## Properties of films with (100) faces: surface energy and mean nearest-neighbour distance

This table collects calculated surface energy and mean nearest-neighbour distance for 19 films with (100) faces. All values come from MACE-MPA-0+D3(BJ) calculations carried out in MACE.

| crystal | crystal structure | film | surface energy (J/m²) | mean nearest-neighbour distance (Å) |
|---|---|---|---|---|
| Al2Ru(100) | I4/mmm | 9.5 Å | 2.8 | 2.55 |
| YSc2In3N6(100) | C2/m | 9.8 Å | 2.4 | 2.18 |
| MgGeN2(100) | Pna2_1 | 8.3 Å | 2.1 | 1.87 |
| HfO2(100) | P4_2/nmc | 5.3 Å | 2.0 | 2.14 |
| LaScAl2O6(100) | Imm2 | 8.0 Å | 1.9 | 1.95 |
| GeO2(100) | Pbcn | 4.3 Å | 1.6 | 1.79 |
| SnO2(100) | rutile | 9.7 Å | 1.5 | 2.05 |
| SrCaTi2O6(100) | I-42m | 8.1 Å | 1.3 | 2.00 |
| ZrS2(100) | Pca2_1 | 9.6 Å | 1.3 | 2.46 |
| MgTaNbO6(100) | P4_2nm | 9.5 Å | 1.2 | 1.93 |
| NaGeNO(100) | Pca2_1 | 5.6 Å | 1.2 | 1.86 |
| TiO2(100) | P4_2/mnm | 13.8 Å | 1.0 | 1.88 |
| GaIn2AsP2(100) | Imm2 | 8.3 Å | 0.8 | 2.43 |
| Al2InSbAs2(100) | Imm2 | 8.4 Å | 0.7 | 2.51 |
| In5AsP4(100) | I-4m2 | 4.2 Å | 0.7 | 2.52 |
| ZrTiO4(100) | Pmn2_1 | 5.8 Å | 0.5 | 1.86 |
| LiTaO3(100) | Cmcm | 9.9 Å | 0.4 | 1.91 |
| ZrHfSe4(100) | I-4m2 | 5.3 Å | 0.4 | 2.54 |
| CsCSN(100) | Pnma | 7.9 Å | 0.3 | 1.77 |

At one end of the range stands Al2Ru(100), with a mean nearest-neighbour distance of 2.55 Å. At the other stands CsCSN(100), with 1.77 Å. Sorting the crystals by surface energy leaves the mean nearest-neighbour distance without any clear pattern.